Table: change in volume per atom and distance to the site's neighbours of point defects in crystals that contain tellurium

Below are 9 point defects in crystals that contain tellurium with their change in volume per atom and distance to the site's neighbours. All values were calculated with MACE-MPA-0 in MACE 0.3.16.

| crystal | crystal structure | defect | change in volume (%) | mean distance to neighbours (Å) |
|---|---|---|---|---|
| HgTe | P3_121 | V-doped, cell of 24 atoms | −2.8 | 2.744 |
| ZnCdHgTe3 | P3m1 | Al-doped, cell of 24 atoms | −1.1 | 2.682 |
| SrZrTeO6 | P312 | Hf-doped, cell of 54 atoms | −0.3 | 2.095 |
| PdSbTe | P2_13 | Pt-doped, cell of 24 atoms | −0.1 | 2.743 |
| Mg2InAgTe4 | I-42m | Sc-doped, cell of 40 atoms | 0.0 | 2.805 |
| MgCdTe2 | P3m1 | Sb-doped, cell of 36 atoms | 0.3 | 2.776 |
| CdHgTeSe | Pmm2 | 25% Cl | 1.6 | 3.109 |
| CdTe | zinc blende | 25% Nb | 1.6 | 2.760 |
| Cd5Te3Se2 | I-4m2 | 20% Sb | 5.0 | 3.109 |

If you compare two crystals, the one with the larger change in volume per atom usually has the larger distance to the site's neighbours as well. Hf-doped SrZrTeO6 goes against this: its change in volume per atom is larger than that of V-doped HgTe (−0.3 % against −2.8 %), yet its distance to the site's neighbours is smaller (2.095 Å against 2.744 Å). Cd5Te3Se2 with 20% Sb has the largest change in volume per atom in the table, at 5.0 %, and V-doped HgTe the smallest, at −2.8 %. Averaged over the 5 crystals that contain cadmium, the change in volume per atom is 1.5 %. For the others it is −0.8 %.